Listed below are 9 crystals that contain aluminium. For each, the density, formation energy and mean nearest-neighbour distance were obtained by calculation with PBEsol+D3(BJ) in the unnamed plane-wave code.

```
crystal	density (g/cm³)	formation energy (eV/atom)	mean nearest-neighbour distance (Å)
AlAuS2 (P6_3/mmc)	6.51	-0.8127	2.296
AlAgS2 (I-42d)	4.11	-0.8062	2.304
AlCuS2 (P6_3/mmc)	3.64	-0.7724	2.174
AlGaAg2S4 (I-4)	4.53	-0.6915	2.307
ScAl2Ag3O6 (C2/m)	6.25	-2.1149	1.964
AlB3P2N2 (Pmm2)	2.56	-0.1920	1.599
AlInO3 (R32)	6.05	-2.3382	1.962
Mg2Al2Se5 (P-3m1)	4.17	-0.9860	2.440
AlGaIn2O6 (R3)	6.55	-2.0688	1.966
```

The density and the formation energy tend to move in opposite directions across the table. Of AlAuS2 and AlInO3, it is AlAuS2 that has the higher density (6.51 g/cm³, against 6.05 g/cm³ for AlInO3). Its formation energy, however, is higher: -0.8127 eV/atom against -2.3382 eV/atom. Another case of this kind concerns AlGaAg2S4 and AlAgS2. Although the density of AlGaAg2S4 (4.53 g/cm³) is higher than that of AlAgS2 (4.11 g/cm³), the formation energy of AlGaAg2S4, -0.6915 eV/atom, is higher than the -0.8062 eV/atom found for AlAgS2. A similar density does not imply a similar formation energy. For AlAuS2 and AlGaIn2O6 the density is 6.51 g/cm³ and 6.55 g/cm³, while the formation energy is -0.8127 eV/atom and -2.0688 eV/atom.